For 16 crystals of space group P2 we calculated the volume per atom and band gap with LDA in VASP, and the table collects those values.

| crystal | volume per atom (Å³) | band gap (eV) |
|---|---|---|
| ZrHfSiO6 | 20.33 | 4.511 |
| ZrSiGeO6 | 17.95 | 4.471 |
| LaYTa2O8 | 12.53 | 3.860 |
| HfSiSnO6 | 19.62 | 3.456 |
| MgCdW2O8 | 11.44 | 3.087 |
| NaInW2O8 | 11.81 | 3.035 |
| SiGeSnO6 | 16.93 | 2.946 |
| ZnCdW2O8 | 11.43 | 2.815 |
| NbIn2SbO8 | 11.81 | 2.638 |
| NbVIn2O8 | 11.24 | 2.115 |
| FeSiGeO6 | 15.90 | 0.401 |
| TeSe | 27.33 | 0.000 |
| GaSiGeO6 | 16.05 | 0.000 |
| AlSiGeO6 | 15.66 | 0.000 |
| SiGe2Pb | 20.52 | 0.000 |
| GaSiGe2 | 17.05 | 0.000 |

Among these crystals, TeSe has the largest volume per atom, 27.33 Å³, while NbVIn2O8 has the smallest, 11.24 Å³. Knowing the band gap of a crystal in this table doesn't really tell you much about its volume per atom.

Measured volumes are usually slightly larger than those from LDA, and measured densities slightly lower.